# Single layers: minimum direct gap, ionisation energy and electron affinity

The table below lists the minimum direct gap, ionisation energy and electron affinity of 10 single layers, all calculated with HSE06 in VASP. The crystal structures were relaxed beforehand with PBEsol, a different method from the one used for these values.

```
crystal      minimum direct gap (eV)  ionisation energy (eV)  electron affinity (eV)
TiSnS4                           1.7                   6.913                    6.08
Ti2SeS3                          1.2                   6.704                    5.48
ZrTiSn2Se8                       1.2                   6.333                    5.30
ZrHf2Ti2S10                      1.9                   6.611                    5.22
HfS3                             2.0                   6.491                    4.55
PbP                              1.1                   5.618                    4.49
CoPS4                            2.6                   6.529                    4.36
InCl3                            5.5                   9.133                    3.64
GeP                              2.6                   6.008                    3.62
GaCl3                            5.6                   8.905                    3.37
```

The minimum direct gap spans the range from 1.1 eV for PbP to 5.6 eV for GaCl3. If you compare two crystals from the table, the one with the larger electron affinity usually has the smaller minimum direct gap. An example that breaks the trend is TiSnS4, which has a larger electron affinity than PbP (6.08 eV and 4.49 eV) but a minimum direct gap that is larger (1.7 eV and 1.1 eV). For the 4 crystals that contain titanium, the minimum direct gap averages 1.5 eV, compared with 3.2 eV for all the others.